## Volumes per atom of crystals that contain lead: calculated values

Calculations with r2SCAN+rVV10 in the unnamed plane-wave code were made for 12 crystals that contain lead, and the volumes per atom obtained from them are listed below. The column with the mean atomic mass did not come from the calculations but from the formulas.

```
crystal           structure  volume per atom (Å³)  mean atomic mass (u)
ZnPbS2               P6_3mc                  23.7                 84.17
PbTiO3                 Amm2                  12.4                 60.61
BaZr2PbO6            P4/mmm                  14.5                 62.30
SnPbSe2                R-3m                  27.9                120.96
Ba2ZrPbO6             Fm-3m                  15.1                 66.91
SnPb3O4                I4mm                  19.2                100.54
SrNb2PbO6             Fm-3m                  13.2                 57.66
K2SnPbBr6            P4/mmm                  39.5                 88.35
SrPbO3     cubic perovskite                  15.0                 68.56
HgPbSe2               P-6m2                  35.4                141.43
PbSb4Te7              P-3m1                  32.9                132.29
CdPbSe2                P4mm                  27.7                119.39
```

Among the crystals of the table, K2SnPbBr6 had the largest volume per atom, at 39.5 Å³, and PbTiO3 the smallest, at 12.4 Å³. As a tendency, the volume per atom increased along with the mean atomic mass across the table. One exception was SnPbSe2: its mean atomic mass was higher than that of K2SnPbBr6 (120.96 u against 88.35 u), yet its volume per atom, 27.9 Å³, was smaller than the 39.5 Å³ of K2SnPbBr6. The mean volume per atom was 14.9 Å³ for the 6 crystals that contain oxygen and 31.2 Å³ for the others.